The values of lattice parameter a and density shown here for 6 crystals of space group P4mm that contain tellurium were obtained from calculations with SevenNet-l3i5, run in SevenNet. The mean atomic mass depends only on the formula of a crystal and is therefore not part of the calculated results.

```
crystal     a (Å)  mean atomic mass (u)  density (g/cm³)
MoTeO6       5.41                    40             4.64
WTeO6        5.42                    51             5.95
TiPbTeO2     3.86                    83             6.86
Ba2CoNiTe4   4.82                   113             6.36
Pb4TeSe2S    4.42                   143             7.65
LaCeTa2Te2   4.16                   149             8.37
```

Crystals with a larger lattice parameter a tend to have a lower density, though not in every case. The comparison of WTeO6 with MoTeO6 runs against the tendency: the lattice parameter a of WTeO6 is larger (5.42 Å against 5.41 Å), whereas its density is higher (5.95 g/cm³ against 4.64 g/cm³). Of all the entries, WTeO6 reaches the largest lattice parameter a and TiPbTeO2 the smallest, with 5.42 Å and 3.86 Å respectively.